Table of band gap and elastic constant C12 for crystals that contain bismuth

The following table holds results for 9 crystals that contain bismuth, namely their band gap and elastic constant C12. These were computed with PBEsol in Quantum ESPRESSO.

```
crystal         structure  band gap (eV)  C12 (GPa)
Li3BiO4             I-42m           1.40       54.8
GaBiO3   cubic perovskite           1.29      127.2
TaRuBi       half-Heusler           0.53      129.1
Cs3Bi               Fm-3m           0.39        9.3
AlBBiAs               R3m           0.27       39.0
K3Bi                Fm-3m           0.25       11.4
YBi             rock salt           0.00       16.0
AlGaBi2             I-42d           0.00       32.6
Sr3BiAs             Pm-3m           0.00        4.5
```

In this table, a higher elastic constant C12 mostly goes along with a larger band gap. Cs3Bi and AlGaBi2 are one counterexample. The elastic constant C12 of AlGaBi2 (32.6 GPa) is higher than that of Cs3Bi (9.3 GPa), but the band gap of AlGaBi2 (0.00 eV) is smaller than that of Cs3Bi (0.39 eV). The highest elastic constant C12 in the table belongs to TaRuBi (129.1 GPa), and the lowest to Sr3BiAs (4.5 GPa). Compare GaBiO3 and TaRuBi: the elastic constant C12 is nearly equal (127.2 GPa and 129.1 GPa), yet the band gap differs clearly (1.29 eV and 0.53 eV).